The table lists the volume per atom and minimum direct gap of 12 crystals that contain tantalum, calculated with PBEsol in GPAW. Mean atomic masses are taken from the chemical formula, not calculated.

```
crystal             volume per atom (Å³)  mean atomic mass (u)  minimum direct gap (eV)
LuTaO4 (C2/c)                      11.74                    70                    4.003
Li2TaNbO6 (R3)                     10.60                    38                    3.317
ScTaPb2O6 (P4/mmm)                 13.29                    74                    1.945
Ba2TaAlO6 (Fm-3m)                  12.63                    58                    3.563
Ta2S5 (Pbam)                       25.59                    75                    0.572
TaAlO4 (C2/c)                       9.44                    45                    3.286
Ba2TaBiSe6 (Fm-3m)                 29.74                   114                    0.530
MgHfTa2O8 (P2)                     11.56                    58                    3.896
Li2TaSbO6 (R-3)                    10.58                    41                    3.714
LaTaSi2O8 (I-4m2)                  11.84                    42                    3.161
MgTa2O6 (P4_2/mnm)                 11.43                    54                    2.921
TaAgO3 (R-3c)                      12.00                    67                    1.797
```

The largest volume per atom belongs to Ba2TaBiSe6 and the smallest volume per atom to TaAlO4. The mean atomic mass follows the volume per atom in most cases: a larger volume per atom, a higher mean atomic mass. The trend does not hold for Ba2TaAlO6 compared with LuTaO4. With a volume per atom of 12.63 Å³ against 11.74 Å³, Ba2TaAlO6 still has the lower mean atomic mass, 58 u against 70 u.